The electron affinity, mean nearest-neighbour distance and minimum direct gap shown here for 16 films with (001) faces come from PBE calculations run in SIESTA.

| crystal | crystal structure | film | electron affinity (eV) | mean nearest-neighbour distance (Å) | minimum direct gap (eV) |
|---|---|---|---|---|---|
| ZrO2(001) | I4_1/amd | 16.2 Å | 2.636 | 2.087 | 3.077 |
| ZnO(001) | rock salt | 10.8 Å | 3.944 | 2.144 | 2.191 |
| CsCl(001) | rock salt | 14.2 Å | 0.671 | 3.483 | 4.891 |
| CaS(001) | rock salt | 8.5 Å | 2.096 | 2.826 | 2.567 |
| NaLuO2(001) | I4_1/amd | 10.1 Å | 1.059 | 2.231 | 3.107 |
| ZrTiO4(001) | P2/c | 7.6 Å | 3.474 | 1.929 | 2.462 |
| ScN(001) | rock salt | 6.8 Å | 3.063 | 2.205 | 0.162 |
| MgO(001) | rock salt | 12.7 Å | 1.270 | 2.129 | 3.795 |
| MgZn2O3(001) | Immm | 18.0 Å | 4.524 | 2.115 | 0.858 |
| Ba2SnO4(001) | I4/mmm | 6.6 Å | 0.712 | 2.322 | 2.475 |
| HfO2(001) | rutile | 6.4 Å | 2.010 | 1.954 | 4.292 |
| TiS2(001) | Fd-3m | 4.8 Å | 5.138 | 2.304 | 0.927 |
| Ge2Sn3O10(001) | – | 8 Å, Ge at the surface | 6.910 | 1.927 | 0.458 |
| Ta3In3Se4O8(001) | – | 8 Å, Se at the surface | 5.569 | 2.114 | 0.833 |
| TiO2(001) | P4_2/mnm | 4.4 Å | 3.764 | 1.881 | 1.392 |
| InAuCl2(001) | – | 9 Å, Au at the surface | 3.836 | 2.471 | 2.866 |

In most cases, the crystals whose electron affinity is larger have a smaller minimum direct gap. Compared with ScN(001), ZnO(001) has the larger electron affinity (3.944 eV against 3.063 eV), yet its minimum direct gap, at 2.191 eV against 0.162 eV, is larger.

The comparison of ZrO2(001) with Ba2SnO4(001) gives one more exception. Here ZrO2(001) shows the larger electron affinity, 2.636 eV against 0.712 eV, whereas its minimum direct gap of 3.077 eV is larger than the value of 2.475 eV for Ba2SnO4(001). Of all entries, CsCl(001) has the largest minimum direct gap, at 4.891 eV, and ScN(001) the smallest, at 0.162 eV.